We calculated electron affinity, ionisation energy and minimum direct gap for 11 films with (100) faces that contain oxygen with PBE0@PBE, using GPAW 26.7.0, and put the results in the table below. Before any of this, the crystal structures were relaxed using PBEsol.

| crystal | crystal structure | film | electron affinity (eV) | ionisation energy (eV) | minimum direct gap (eV) |
|---|---|---|---|---|---|
| Si2Ge2SbN3O2(100) | – | 10 Å, Sb at the surface | 2.623 | 5.353 | 2.7 |
| SrCaO4(100) | I422 | 12.1 Å | 0.699 | 5.441 | 4.7 |
| Y3P3Se2O10(100) | – | 10 Å, Se at the surface | 1.824 | 5.550 | 3.7 |
| Sr2MgB2O6(100) | C2/m | 3.9 Å | 0.936 | 5.824 | 4.9 |
| Si2Ge2PN3O2(100) | – | 10 Å, P at the surface | 2.993 | 6.719 | 3.7 |
| ZrO2(100) | P4_2/nmc | 10.8 Å | 1.215 | 7.337 | 6.2 |
| SiGeN2O(100) | – | 10 Å, N at the surface | 2.988 | 8.132 | 5.3 |
| LaSbO4(100) | Pbcn | 8.1 Å | 3.426 | 8.370 | 5.0 |
| SnSiO4(100) | Pmn2_1 | 4.4 Å | 6.469 | 8.547 | 2.1 |
| SiGeO4(100) | P2_1 | 4.4 Å | 3.159 | 10.146 | 7.1 |
| GaPO4(100) | I-4 | 9.9 Å | 4.323 | 10.268 | 6.0 |

There's a general trend here: the higher the ionisation energy, the larger the electron affinity, more or less. One exception is Sr2MgB2O6(100) against Si2Ge2SbN3O2(100): Sr2MgB2O6(100) has the higher ionisation energy (5.824 eV versus 5.353 eV), but its electron affinity is smaller, 0.936 eV versus 2.623 eV. The range of ionisation energy runs from 5.353 eV for Si2Ge2SbN3O2(100) up to 10.268 eV for GaPO4(100).